## Notes on crystals that contain zinc: elastic constant C33, Young's modulus and Debye temperature

The table lists 13 crystals that contain zinc with their elastic constant C33, Young's modulus and Debye temperature. All values were calculated with PET-OMAD-S+D3(BJ) in UPET.

| crystal | structure | C33 (GPa) | Young's modulus (GPa) | elastic Debye temperature (K) |
|---|---|---|---|---|
| ZnCdTe2 | P3m1 | 94.9 | 47.6 | 185.3 |
| Mg2ZnCdSe4 | P3m1 | 91.1 | 39.6 | 204.9 |
| ZnCdSe2 | P3m1 | 107.5 | 50.8 | 209.0 |
| Zn5CdTe3Se3 | P3m1 | 112.2 | 56.6 | 217.5 |
| ZnGeSb2 | I-42d | 76.0 | 64.8 | 228.3 |
| MgZnSe2 | P6_3mc | 96.2 | 49.0 | 237.6 |
| Zn3Te2S | P3m1 | 111.8 | 67.4 | 247.9 |
| Zn7Se3S4 | R3m | 134.7 | 81.8 | 309.4 |
| Zn6SeS5 | P-4m2 | 103.8 | 84.9 | 330.8 |
| ZnO | wurtzite | 221.0 | 100.5 | 370.7 |
| Zn2SiGeP4 | I-4 | 134.1 | 128.1 | 446.7 |
| ZnGeN2 | R-3m | 446.7 | 298.3 | 626.3 |
| ZnSiN2 | P3m1 | 408.9 | 243.7 | 670.4 |

Crystals with a higher Debye temperature tend to have a higher Young's modulus as well. The rule is not strict. MgZnSe2 is an exception. Its Debye temperature is higher than that of Zn5CdTe3Se3 (237.6 K against 217.5 K). Yet its Young's modulus, 49.0 GPa, is lower than that of Zn5CdTe3Se3, 56.6 GPa. We may divide the table into two groups. The 3 crystals that contain germanium have a mean Young's modulus of 163.7 GPa. The others have one of 82.2 GPa.